Crystals that contain chlorine: density, mean nearest-neighbour distance and formation energy from calculation

Listed here are 11 crystals that contain chlorine together with their density, mean nearest-neighbour distance and formation energy, which were obtained from PET-MAD-S 1.6 calculations in UPET 0.3.1. The column of mean atomic masses is derived from the formulas rather than computed.

| crystal | density (g/cm³) | mean nearest-neighbour distance (Å) | mean atomic mass (u) | formation energy (eV/atom) |
|---|---|---|---|---|
| Ag3ClF2 (I4/mmm) | 6.4 | 2.3332 | 66.2 | −0.974 |
| Cs2PdCl6 (Fm-3m) | 3.5 | 2.6290 | 65.0 | −1.465 |
| Cs2AgSbCl6 (P4/mmm) | 3.7 | 2.8144 | 70.8 | −1.487 |
| Cd3Cl4F2 (I4/mmm) | 3.5 | 2.3404 | 57.4 | −1.585 |
| CsKInAgCl6 (P4/nmm) | 3.5 | 2.7666 | 60.7 | −1.649 |
| Rb2CdICl3 (Immm) | 3.4 | 2.8291 | 73.8 | −1.726 |
| Na6ICl5 (Cmmm) | 2.5 | 2.7955 | 36.8 | −1.990 |
| KNaCl2 (Cmcm) | 1.9 | 2.8113 | 33.2 | −2.008 |
| K3BrCl2 (P-6m2) | 2.3 | 3.1825 | 44.7 | −2.167 |
| CaMgCl4 (P4/mmm) | 2.5 | 2.7959 | 34.4 | −2.248 |
| CsSrBr2Cl (Pm) | 3.4 | 3.0902 | 83.2 | −2.476 |

In most cases, a larger mean nearest-neighbour distance goes together with a lower formation energy. This does not hold for Cs2AgSbCl6 compared with Na6ICl5. With a larger mean nearest-neighbour distance, 2.8144 Å versus 2.7955 Å, Cs2AgSbCl6 nonetheless has a higher formation energy, −1.487 eV/atom versus −1.990 eV/atom. Across the table, the mean nearest-neighbour distance ranges from 2.3332 Å for Ag3ClF2 to 3.1825 Å for K3BrCl2. Close agreement in mean nearest-neighbour distance between Cs2AgSbCl6 (2.8144 Å) and CaMgCl4 (2.7959 Å) is not matched by their formation energy, which is −1.487 eV/atom and −2.248 eV/atom.

From calculations of this kind alone, it is not clear that all of these crystals can be made, and some exist only on paper.